Computed minimum direct gap, mean nearest-neighbour distance, effective hole mass and effective electron mass of crystals that contain gallium

SIESTA calculations with revPBE give the minimum direct gap, mean nearest-neighbour distance, effective hole mass and effective electron mass of the 11 crystals that contain gallium listed here.

| crystal | minimum direct gap (eV) | mean nearest-neighbour distance (Å) | hole mass (mₑ) | electron mass (mₑ) |
|---|---|---|---|---|
| Ga4TeSe2S (Cm) | 0.832 | 2.60 | 0.400 | 1.48 |
| TaGaC2 (P6_3mc) | 1.127 | 2.04 | 3.528 | 0.60 |
| Al6GaP7 (R3m) | 2.212 | 2.40 | 0.349 | 0.35 |
| ScGa3O6 (R3) | 2.958 | 1.99 | 2.232 | 0.30 |
| ScAlGa2N4 (P-42m) | 2.725 | 1.97 | 1.681 | 0.26 |
| LuGa3O6 (R3) | 2.499 | 2.00 | 2.507 | 0.25 |
| AlGaIn2O6 (R3) | 1.782 | 2.00 | 1.736 | 0.20 |
| AlGa5N6 (Cm) | 2.035 | 1.96 | 0.434 | 0.18 |
| Ga2InP3 (R3) | 0.765 | 2.45 | 0.181 | 0.08 |
| AlGaIn4N6 (Cm) | 0.345 | 2.07 | 0.151 | 0.06 |
| AlGa5As6 (Cm) | 0.314 | 2.52 | 0.069 | 0.02 |

Extremes of mean nearest-neighbour distance: Ga4TeSe2S at 2.60 Å and AlGa5N6 at 1.96 Å. Mean nearest-neighbour distance and minimum direct gap tend to move in opposite directions across the table. The trend does not hold for Ga4TeSe2S and AlGaIn4N6: with a larger mean nearest-neighbour distance (2.60 Å against 2.07 Å), Ga4TeSe2S has a larger minimum direct gap (0.832 eV against 0.345 eV). Al6GaP7 likewise departs from the trend relative to TaGaC2, combining a larger mean nearest-neighbour distance (2.40 Å vs. 2.04 Å) with a larger minimum direct gap (2.212 eV vs. 1.127 eV). ScGa3O6 and AlGaIn2O6 have nearly the same mean nearest-neighbour distance (1.99 Å and 2.00 Å) but clearly different minimum direct gaps (2.958 eV and 1.782 eV).